Crystals that contain tungsten: Debye temperature, density and longitudinal speed of sound

The table lists the Debye temperature, density and longitudinal speed of sound of 13 crystals that contain tungsten. All values were calculated with PET-OMAD-S in UPET 0.3.1. A calculation like this does not show that a crystal can be made. Some of these crystals exist only on paper.

```
crystal             elastic Debye temperature (K)  density (g/cm³)  longitudinal speed of sound (km/s)
V2WC3 (P-62c)                                 719              9.5                               7.803
ReWO6 (Cmmm)                                  558              6.6                               7.124
Ta3VW2N6 (Pmm2)                               566             14.3                               6.465
VWN (P4/nmm)                                  490             12.7                               6.172
TiNbAl2W2C2 (P3m1)                            488              9.1                               5.971
HfWO4 (P-1)                                   457             10.9                               5.849
Nb2WMoAs4 (Pmm2)                              403              9.7                               5.543
W3Mo5 (C2)                                    366             13.8                               5.449
TaW2Mo (Pmmm)                                 318             16.7                               4.813
TaW2Mo (Cmm2)                                 313             16.7                               4.766
Nb4W5 (P-3m1)                                 300             14.5                               4.733
TaPt2W5 (P-4m2)                               292             19.7                               4.572
WSe3 (P2_1/c)                                 211              7.9                               3.388
```

Crystals with a higher Debye temperature mostly have a higher longitudinal speed of sound as well. Ta3VW2N6 has a higher Debye temperature than ReWO6 (566 K against 558 K). Yet its longitudinal speed of sound is lower: 6.465 km/s against 7.124 km/s. Of all the crystals, V2WC3 has the highest Debye temperature. It is 719 K. At the other end stands WSe3, with 211 K.